# Tabulated density of states near the Fermi level and net spin moment per atom of crystals that contain cobalt

This memo reports the density of states near the Fermi level and net spin moment per atom of 11 crystals that contain cobalt. All values were calculated with PBE using VASP 6.6.1. Prior to these calculations, all structures were relaxed with PBEsol.

| crystal | structure | DOS within 0.2 eV of the Fermi level (states/eV per atom) | net moment per atom (μB) |
|---|---|---|---|
| Fe4CoNi | Pm | 0.88 | 2.1 |
| Fe2Co5 | C2/m | 0.97 | 1.9 |
| Fe2Co3Pd3 | P-4m2 | 0.72 | 1.5 |
| Mn2Co2N | Cmmm | 0.70 | 1.3 |
| Fe2CoPt2Ir3 | Pmm2 | 1.03 | 0.9 |
| CoRu2Sn | Heusler | 1.61 | 0.7 |
| CoCuPd | P-3m1 | 0.93 | 0.6 |
| Co2AuSn | P-6m2 | 1.08 | 0.6 |
| Co3Pd3Si2 | Pmmm | 0.90 | 0.4 |
| CoPd6Pt | R-3m | 1.26 | 0.4 |
| LaCo2As2 | I4/mmm | 0.54 | 0.3 |

The values of net spin moment per atom do not follow those of density of states near the Fermi level in any recognizable pattern here. Separating the 4 crystals that contain iron from the rest gives mean net spin moments per atom of 1.6 μB and 0.6 μB, respectively.